Net spin moments per atom of crystals that contain iodine

For 7 crystals that contain iodine, the net spin moments per atom below were computed with PBE using Quantum ESPRESSO. The column of mean atomic mass is taken from the formula alone.

<table>
<tr><th>crystal</th><th>structure</th><th>net moment per atom (μB)</th><th>mean atomic mass (u)</th></tr>
<tr><td>MnSbSe2I</td><td>C2/m</td><td>1.0</td><td>92.31</td></tr>
<tr><td>Mn2PI</td><td>R-3m</td><td>0.0</td><td>66.94</td></tr>
<tr><td>Cs2RhI3Cl3</td><td>R3m</td><td>0.1</td><td>95.09</td></tr>
<tr><td>Cr2PI</td><td>Pmn2_1</td><td>0.0</td><td>65.47</td></tr>
<tr><td>V2SeI2O</td><td>P4mm</td><td>0.5</td><td>75.11</td></tr>
<tr><td>KMnI3</td><td>P6_3/mmc</td><td>0.0</td><td>94.95</td></tr>
<tr><td>K2ReICl5</td><td>I4mm</td><td>0.3</td><td>63.17</td></tr>
</table>

The net spin moment per atom does not follow the mean atomic mass in any clear way here.